A look at maximum shift of a host atom and outward shift of the neighbours in point defects in crystals that contain lithium

For 18 point defects in crystals that contain lithium, we calculated the maximum shift of a host atom and outward shift of the neighbours. The calculations used PBEsol and were carried out in GPAW.

| crystal | crystal structure | defect | max. shift of a host atom (Å) | mean outward shift of neighbours (Å) |
|---|---|---|---|---|
| BaLi3GaTe4 | P-43m | Li vacancy, cell of 35 atoms | 0.94 | 0.2 |
| Li2InIr | F-43m | In vacancy, cell of 31 atoms | 0.80 | −0.4 |
| Li3Bi | P6_3/mmc | Bi vacancy, cell of 23 atoms | 0.46 | 0.1 |
| LiAsSe2 | C2/m | Se vacancy (6-fold site), cell of 31 atoms | 0.42 | 0.0 |
| LiTi2S4 | spinel | S-on-Li antisite, cell of 28 atoms | 0.26 | 0.1 |
| Li2GaRh | F-43m | Rh vacancy, cell of 31 atoms | 0.21 | 0.0 |
| Li2Si | R-3m | Li vacancy (13-fold site), cell of 23 atoms | 0.19 | 0.0 |
| KNaLi2Te2 | Pmma | K vacancy, cell of 23 atoms | 0.19 | 0.0 |
| LiAlH4 | I4_1/a | Li vacancy, cell of 59 atoms | 0.18 | 0.0 |
| Li2S | antifluorite | Li vacancy, cell of 47 atoms | 0.17 | 0.1 |
| Li5Tl2 | R-3m | Li vacancy (site 1 of 3), cell of 27 atoms | 0.17 | 0.0 |
| Li6SbAs | R-3m | As vacancy, cell of 31 atoms | 0.14 | 0.0 |
| BaLiH3 | cubic perovskite | Li vacancy, cell of 39 atoms | 0.11 | 0.1 |
| Li3GaIn | R3m | In-on-Ga antisite, cell of 35 atoms | 0.09 | 0.0 |
| Li4PH | C2/c | H vacancy, cell of 23 atoms | 0.08 | 0.1 |
| Li2Ag4GeSn | R-3m | Ag-on-Ge antisite, cell of 32 atoms | 0.07 | 0.1 |
| NaLiY2Se4 | C2/m | Li vacancy, cell of 31 atoms | 0.06 | 0.0 |
| Li2Ga2SiGe | P-4m2 | Ge-on-Ga antisite, cell of 24 atoms | 0.05 | 0.0 |

The outward shift of the neighbours and the maximum shift of a host atom do not follow each other in any obvious way. The Li vacancy in BaLi3GaTe4 has the largest maximum shift of a host atom in the table. The smallest belongs to the Ge-on-Ga antisite in Li2Ga2SiGe.